Computed formation energy, band gap and mean nearest-neighbour distance across crystals of space group I-4m2 that contain selenium

Below are the calculated formation energy, band gap and mean nearest-neighbour distance of 6 crystals of space group I-4m2 that contain selenium. All values were obtained with PBEsol in SIESTA.

| crystal | formation energy (eV/atom) | band gap (eV) | mean nearest-neighbour distance (Å) |
|---|---|---|---|
| Zn5SeS4 | -0.77 | 1.985 | 2.3494 |
| Cd5SeS4 | -0.64 | 1.004 | 2.5429 |
| Hg5SeS4 | -0.30 | 0.000 | 2.5674 |
| GeBi2Se4 | -0.23 | 0.000 | 2.8384 |
| Pb5SeS4 | -0.34 | 0.636 | 2.8630 |
| In4Te2SeS | -0.38 | 0.000 | 2.8684 |

Where the band gap is larger, the mean nearest-neighbour distance is usually smaller. The tendency does not hold for Pb5SeS4 and Hg5SeS4. Although Pb5SeS4 has the larger band gap, 0.636 eV compared with 0.000 eV, its mean nearest-neighbour distance of 2.8630 Å is larger than the 2.5674 Å of Hg5SeS4.